Listed below are 13 point defects in crystals that contain silicon with their maximum gap near the Fermi level, distance to the site's neighbours and change in volume per atom. All values were calculated with r2SCAN in the unnamed plane-wave code.

| crystal | crystal structure | defect | max. gap near the Fermi level (eV) | mean distance to neighbours (Å) | change in volume (%) |
|---|---|---|---|---|---|
| Si2Ge3SnN8 | Pm | S-doped, cell of 28 atoms | 2.22 | 2.2866 | 4.48 |
| ZrSiO4 | I4_1/a | Ge-doped, cell of 48 atoms | 4.72 | 1.7525 | 0.82 |
| Si3SnO8 | Immm | 8.33% Ga | 4.41 | 1.9509 | 1.78 |
| ZrHfSi2O8 | I-4m2 | B-doped, cell of 48 atoms | 4.80 | 1.4822 | -1.20 |
| SiC | R3m | 3.57% Sb | 2.02 | 2.0522 | 1.61 |
| SiGe3 | C2/m | Sn-doped, cell of 48 atoms | 0.54 | 2.5796 | 1.28 |
| SiO2 | P4_12_12 | 6.25% Au | 2.98 | 1.9258 | -0.21 |
| CdSiSnO5 | C2/c | Ga-doped, cell of 32 atoms | 2.61 | 1.8329 | 1.83 |
| Si5GeN8 | I-4 | 10% Al | 3.84 | 1.8777 | 1.49 |
| Cd2Si2As3P | C2 | S-doped, cell of 32 atoms | 1.05 | 2.5128 | 0.78 |
| Ag2HgSiTe2Se2 | C2 | Au-doped, cell of 32 atoms | 0.39 | 2.7263 | -1.08 |
| CdSiN2 | Pna2_1 | O-doped, cell of 32 atoms | 1.64 | 1.7389 | 1.05 |
| Si7Ge3 | Cm | B-doped, cell of 30 atoms | 0.81 | 2.0773 | -3.05 |

The distance to the site's neighbours is largest for Au-doped Ag2HgSiTe2Se2 (2.7263 Å) and smallest for B-doped ZrHfSi2O8 (1.4822 Å). The distance to the site's neighbours and the maximum gap near the Fermi level broadly run in opposite directions: the crystals with a larger distance to the site's neighbours mostly have a smaller maximum gap near the Fermi level. This does not hold for Si3SnO8 with 8.33% Ga and O-doped CdSiN2. The distance to the site's neighbours of Si3SnO8 with 8.33% Ga is larger (1.9509 Å against 1.7389 Å), but its maximum gap near the Fermi level is larger, at 4.41 eV against 1.64 eV.